Ionisation energy, electron affinity and minimum direct gap for a set of films with (11-20) faces

The table lists the ionisation energy, electron affinity and minimum direct gap of 8 films with (11-20) faces, calculated with PBE+D3 in VASP. The geometries come from an earlier relaxation with PBEsol.

```
crystal            crystal structure             film  ionisation energy (eV)  electron affinity (eV)  minimum direct gap (eV)
GeSn(11-20)                     P3m1  8.6 Å, H-capped                    4.46                   3.917                    0.547
GaAlAs2(11-20)                   R3m           10.1 Å                    5.12                   4.365                    1.112
Zn2CdTe2Se(11-20)               P3m1            8.5 Å                    5.34                   3.694                    1.651
Al3As2P(11-20)                  P3m1            7.9 Å                    5.48                   4.306                    1.395
GaAlN2(11-20)                   P3m1            7.9 Å                    5.68                   3.533                    2.152
AlBP2(11-20)                     R3m            8.8 Å                    5.08                   4.631                    0.879
MgZnHgTe3(11-20)                P3m1           11.2 Å                    5.18                   3.891                    1.288
ZnGeN2(11-20)                    R3m            9.5 Å                    5.31                   5.012                    0.315
```

Crystals with a higher ionisation energy tend to have a larger minimum direct gap as well. ZnGeN2(11-20) and GaAlAs2(11-20) run against this tendency. ZnGeN2(11-20) has the higher ionisation energy of the two (5.31 eV against 5.12 eV), yet its minimum direct gap is smaller (0.315 eV against 1.112 eV). A similar ionisation energy does not guarantee a similar minimum direct gap. Zn2CdTe2Se(11-20) and ZnGeN2(11-20) have an ionisation energy of 5.34 eV and 5.31 eV but a minimum direct gap of 1.651 eV and 0.315 eV. The ionisation energy is highest for GaAlN2(11-20) and lowest for GeSn(11-20).